**Crystals that contain aluminium: Fermi velocity and mean nearest-neighbour distance**

Using VASP 6.6.1 with rev-vdW-DF2, the Fermi velocity and mean nearest-neighbour distance of 13 crystals that contain aluminium were calculated, and they are listed in the following table.

| crystal | mean Fermi velocity (×10⁵ m/s) | mean nearest-neighbour distance (Å) |
|---|---|---|
| AlGaSbN (R3m) | 10.4 | 2.1214 |
| AlInBrN (R3m) | 5.3 | 2.1291 |
| AlSbPN (P3m1) | 5.4 | 2.2206 |
| BeAl (WC type) | 11.4 | 2.5359 |
| TiAlNi2 (Heusler) | 3.0 | 2.5387 |
| TaAlRhRu (P4mm) | 4.3 | 2.6217 |
| Al3Mo (I4/mmm) | 3.1 | 2.6821 |
| Al2CuAg (P2/m) | 9.2 | 2.6837 |
| TiAl3 (I4/mmm) | 4.5 | 2.7096 |
| AlCuTe2 (Amm2) | 8.7 | 2.7114 |
| TiAl (CsCl type) | 2.7 | 2.7458 |
| TiAl (P-3m1) | 3.7 | 2.7817 |
| AlSb (R-3m) | 10.6 | 2.8248 |

The Fermi velocity does not follow the mean nearest-neighbour distance in any clear way for these crystals.